**Table of substitution energy and distance to the site's neighbours for selenium-doped crystals**

The table below lists 9 selenium-doped crystals with their substitution energy and distance to the site's neighbours, all calculated with PBEsol in VASP.

| crystal | crystal structure | defect | substitution energy (eV) | mean distance to neighbours (Å) |
|---|---|---|---|---|
| SrHfSb2 | R-3m | Se-doped, cell of 28 atoms | -1.4 | 3.02 |
| In3Sb2As | P-3m1 | Se-doped, cell of 24 atoms | -0.9 | 2.91 |
| Ca3SbN | Pm-3m | Se-doped, cell of 35 atoms | -0.2 | 3.41 |
| GaIn2As3 | I-4m2 | Se-doped, cell of 30 atoms | 0.0 | 2.67 |
| In2AsP | P-4m2 | Se-doped, cell of 24 atoms | 0.1 | 2.73 |
| Al4GaP5 | I-4 | Se-doped, cell of 30 atoms | 0.5 | 2.52 |
| ScInN2 | P4/mmm | Se-doped, cell of 32 atoms | 2.4 | 2.53 |
| Zr4CN3 | P2/m | Se-doped, cell of 32 atoms | 3.7 | 2.52 |
| HfTiN2 | P4/mmm | Se-doped, cell of 32 atoms | 4.0 | 2.46 |

For the distance to the site's neighbours, the two extremes are Se-doped Ca3SbN, at 3.41 Å, and Se-doped HfTiN2, at 2.46 Å. Crystals with a higher substitution energy mostly have a smaller distance to the site's neighbours, although this is a tendency rather than a strict rule. Compare Se-doped Ca3SbN with Se-doped SrHfSb2. Although the substitution energy of Se-doped Ca3SbN (-0.2 eV) is higher than that of Se-doped SrHfSb2 (-1.4 eV), the distance to the site's neighbours of Se-doped Ca3SbN (3.41 Å) is larger than that of Se-doped SrHfSb2 (3.02 Å). Averaged over the 3 crystals that contain antimony, the distance to the site's neighbours is 3.11 Å, compared with 2.57 Å for the remaining crystals. We treat the defects as neutral, and we take the pure elements as the reservoir for atoms that are added or removed.